The table lists the volume per atom and formation energy of 11 crystals of three elements, calculated with PET-OMat-S in UPET.

<table>
<tr><th>crystal</th><th>structure</th><th>volume per atom (Å³)</th><th>formation energy (eV/atom)</th></tr>
<tr><td>NaVS2</td><td>R-3m</td><td>18.3</td><td>−1.025</td></tr>
<tr><td>Co9Ni2Pt</td><td>P4/mmm</td><td>11.3</td><td>−0.013</td></tr>
<tr><td>Hf2NbC3</td><td>Immm</td><td>12.1</td><td>−0.867</td></tr>
<tr><td>Rb2Pd3Se4</td><td>Fddd</td><td>28.7</td><td>−0.730</td></tr>
<tr><td>Zr2TaN3</td><td>P-3m1</td><td>11.6</td><td>−1.531</td></tr>
<tr><td>CrFeB8</td><td>C2/m</td><td>7.4</td><td>−0.210</td></tr>
<tr><td>FeCo3Pd2</td><td>P3m1</td><td>12.6</td><td>0.060</td></tr>
<tr><td>Ag2PdSn</td><td>Pmn2_1</td><td>18.2</td><td>−0.194</td></tr>
<tr><td>Ru2B3C</td><td>Pmn2_1</td><td>8.8</td><td>0.030</td></tr>
<tr><td>EuGeP2</td><td>P3m1</td><td>27.7</td><td>−0.273</td></tr>
<tr><td>Sc7InN8</td><td>P2/m</td><td>11.7</td><td>−1.679</td></tr>
</table>

Rb2Pd3Se4 shows the largest volume per atom in the table, 28.7 Å³, while CrFeB8 shows the smallest, 7.4 Å³. Within this set, knowing the volume per atom of a crystal says little about its formation energy. With nearly equal volume per atom, 18.3 Å³ for NaVS2 and 18.2 Å³ for Ag2PdSn, the two crystals still differ clearly in formation energy, −1.025 eV/atom compared with −0.194 eV/atom.